Listed below are 14 films with (11-20) faces with their work function and density of states near the Fermi level, as calculated with PBE in VASP. The crystal structures had been relaxed beforehand with LDA.

```
crystal          crystal structure   film  work function (eV)  DOS within 0.2 eV of the Fermi level (states/eV per atom)
WN(11-20)                  WC type  8.5 Å               4.449                                                       0.51
Sn2AsI(11-20)                 R-3m  8.5 Å               4.178                                                       0.15
TiWC2(11-20)                  R-3m  9.1 Å               4.185                                                       0.37
ZnCu(11-20)                   R-3m  7.8 Å               4.016                                                       0.28
ZnPd(11-20)                   R-3m  8.5 Å               4.526                                                       0.35
SbAs(11-20)                    R3m  4.0 Å               4.372                                                       0.28
GaInSb2(11-20)                 R3m  6.6 Å               4.553                                                       0.08
AuSn(11-20)              NiAs type  8.6 Å               4.376                                                       0.42
TiTaNbC3(11-20)               P3m1  9.3 Å               3.825                                                       0.36
AgAu2Sn(11-20)               P-6m2  8.3 Å               4.313                                                       0.32
Ge3C(11-20)                   P3m1  5.3 Å               4.782                                                       0.56
LaCo2Ge(11-20)                R-3m  6.1 Å               3.457                                                       0.80
SiGe2C(11-20)                  R3m  8.8 Å               4.555                                                       0.30
InNi4Sb(11-20)               P-6m2  4.2 Å               4.465                                                       1.07
```

The density of states near the Fermi level of a crystal here gave no useful indication of its work function. Of the crystals listed, InNi4Sb(11-20) had the highest density of states near the Fermi level, 1.07 states/eV per atom, and GaInSb2(11-20) had the lowest density of states near the Fermi level, 0.08 states/eV per atom.